**Calculated maximum zone-centre phonon frequency without LO shift, effective hole mass, minimum optical phonon frequency and lattice parameter b of crystals of space group P2/m**

We calculate the maximum zone-centre phonon frequency without LO shift, effective hole mass, minimum optical phonon frequency and lattice parameter b of 6 crystals of space group P2/m. We use PBE+D3(BJ) and run the calculations in VASP. The table below shows the results.

```
crystal,"max. phonon at Γ, no LO shift (cm⁻¹)",hole mass (mₑ),min. optical phonon at Γ (cm⁻¹),b (Å)
Hf3PtS8,344.32,0.606,41,3.5873
MnPbI2Cl2,199.18,1.059,39,4.0274
Hf3TiS8,341.55,0.593,32,3.5484
SnPb3I8,128.82,1.041,20,4.5315
ZrPtS4,341.53,0.528,-119,3.6086
ZrPtSe2S2,310.89,0.481,-125,3.6845
```

At the top of the lattice parameter b scale stands SnPb3I8, with 4.5315 Å. At the bottom stands Hf3TiS8, with 3.5484 Å. The lattice parameter b and the maximum zone-centre phonon frequency without LO shift tend to move in opposite directions. A larger lattice parameter b usually goes with a lower maximum zone-centre phonon frequency without LO shift. Hf3TiS8 has a lattice parameter b of 3.5484 Å and a maximum zone-centre phonon frequency without LO shift of 341.55 cm⁻¹. Hf3PtS8 has a larger lattice parameter b, 3.5873 Å. Its maximum zone-centre phonon frequency without LO shift, 344.32 cm⁻¹, is nonetheless higher. This pair goes against the trend. The mean lattice parameter b is 3.6268 Å for the 3 crystals that contain platinum and 4.0358 Å for all others. The table lists some phonon frequencies as negative numbers. These are imaginary frequencies written with a minus sign. They show that the structure is not stable as given.